## Table of defect formation energy and density of states near the Fermi level for point defects in crystals that contain tungsten

Below are the calculated defect formation energy and density of states near the Fermi level of 8 point defects in crystals that contain tungsten. All values come from PBEsol calculations in VASP.

```
crystal,crystal structure,defect,defect formation energy (eV),DOS within 0.4 eV of the Fermi level (states/eV per atom)
WSiGe2O8,Cmm2,"O vacancy (site 2 of 4), cell of 23 atoms",4.403,0.18
WB4,Immm,"W vacancy, +1.5% biaxial strain in the (001) plane, cell of 39 atoms",4.878,0.19
TiTa4Al18W,Cmmm,"Al vacancy (next to 8 Al and 4 Ta), cell of 47 atoms",2.429,0.28
Ti2W3CN4,P3m1,"Ti vacancy (site 1 of 2), cell of 39 atoms",3.019,0.30
Nb2WCN2,Amm2,"W vacancy, cell of 29 atoms",1.982,0.33
TiWSi2,Pmm2,"Si vacancy (next to 6 Si, 2 Ti and 4 W), cell of 31 atoms",2.810,0.52
ZrHfWMo3,R3m,"W-on-Mo antisite, cell of 24 atoms",0.011,0.55
TaNbW2,P2/m,"Nb-on-W antisite, cell of 32 atoms",0.162,0.69
```

Crystals with a higher density of states near the Fermi level mostly have a lower defect formation energy. The W vacancy in WB4 and the O vacancy in WSiGe2O8 run against this tendency. The density of states near the Fermi level is 0.19 states/eV per atom for the W vacancy in WB4 and 0.18 states/eV per atom for the O vacancy in WSiGe2O8, but the defect formation energy of the W vacancy in WB4, 4.878 eV, is higher than that of the O vacancy in WSiGe2O8, 4.403 eV. Among these crystals, the density of states near the Fermi level is highest for the Nb-on-W antisite in TaNbW2, at 0.69 states/eV per atom, and lowest for the O vacancy in WSiGe2O8, at 0.18 states/eV per atom. The defects carry no charge, and the pure elements serve as the reservoir for exchanged atoms in the energies.